This table lists 12 crystals that contain titanium together with their minimum optical phonon frequency, maximum zone-centre phonon frequency without LO shift, volume per atom and bulk modulus, each computed with MACE-MPA-0 as implemented in MACE.

```
crystal             min. optical phonon at Γ (cm⁻¹)  max. phonon at Γ, no LO shift (cm⁻¹)  volume per atom (Å³)  bulk modulus (GPa)
TiMnSb2 (P-3m1)                              108.79                                195.48                  21.1                  59
TiMo2SnS8 (C2/m)                            −154.11                                331.73                  20.6                  45
SrTiRu2Si2 (P4mm)                             86.73                                319.74                  20.1                  70
Ti3MoSi2 (Fmm2)                              104.63                                347.00                  15.0                 187
TiNiSi4 (P4/mmm)                             183.50                                343.58                  14.9                 135
EuTi2PbO6 (P4/mmm)                           −96.16                                649.87                  12.4                 179
TiSiC2 (R3m)                                 137.15                                615.03                  11.8                 158
Hf3TiCN3 (I4mm)                              132.19                                553.79                  11.3                 287
ZrTiNbN3 (P3m1)                              101.38                                498.41                  10.9                 269
TiTaWN3 (P-6)                                 80.18                                572.70                  10.7                 291
NaLiTi2O4 (C2/m)                              97.01                                558.32                  10.3                 132
Ti5CN4 (C2/m)                                176.27                                631.62                   9.6                 265
```

Of the crystals considered, EuTi2PbO6 has the highest maximum zone-centre phonon frequency without LO shift, at 649.87 cm⁻¹, whereas TiMnSb2 has the lowest, at 195.48 cm⁻¹. A higher maximum zone-centre phonon frequency without LO shift is, for the most part, accompanied by a smaller volume per atom. Comparing EuTi2PbO6 with NaLiTi2O4 illustrates a departure from the trend. With a maximum zone-centre phonon frequency without LO shift of 649.87 cm⁻¹ against 558.32 cm⁻¹, EuTi2PbO6 might be expected to follow the pattern, yet its volume per atom of 12.4 Å³ is larger than the 10.3 Å³ found for NaLiTi2O4. The 3 crystals that contain carbon have a mean maximum zone-centre phonon frequency without LO shift of 600.15 cm⁻¹, compared with 424.09 cm⁻¹ for the remainder. Phonon frequencies reported as negative correspond to imaginary modes, and such modes signify that the structure is unstable in this configuration.